**Calculated maximum shift of a host atom and defect formation energy of point defects in crystals that contain arsenic**

Below are 11 point defects in crystals that contain arsenic with their maximum shift of a host atom and defect formation energy, each calculated with r2SCAN using the unnamed plane-wave code.

```
crystal	crystal structure	defect	max. shift of a host atom (Å)	defect formation energy (eV)
Ga3AsN2	Cmc2_1	F interstitial, cell of 37 atoms	0.3	-0.977
RbZn4As3	P4/mmm	As interstitial, cell of 33 atoms	1.1	1.886
Sr2Au2AsP	P-6m2	Li interstitial, cell of 25 atoms	0.3	1.492
Ga3AsP2	P3m1	As-on-P antisite (site 2 of 2), cell of 24 atoms	0.1	0.148
CuAsS	Pnma	Ar interstitial, cell of 25 atoms	1.9	3.563
Al2GaAs2P	P3m1	As-on-Al antisite (next to 3 As and 1 P), cell of 24 atoms	0.2	2.825
AlAs	rock salt	As-on-Al antisite, cell of 54 atoms	0.0	1.617
In6Sb2As3P	P3m1	As-on-In antisite (site 1 of 6), cell of 36 atoms	0.1	0.660
CdGeAs2	I-42d	Cd vacancy, cell of 31 atoms	0.3	2.385
TaNb3AsP3	Cm	P vacancy (site 3 of 3), cell of 23 atoms	0.1	4.527
AuSnAs	C2	As-on-Au antisite, cell of 36 atoms	0.2	1.185
```

The table reveals no clear link between the maximum shift of a host atom and the defect formation energy. The P vacancy in TaNb3AsP3 shows the highest defect formation energy in the table, at 4.527 eV, while the F interstitial in Ga3AsN2 shows the lowest defect formation energy, at -0.977 eV. The defects are neutral, and their energies refer to atoms exchanged with the pure elements.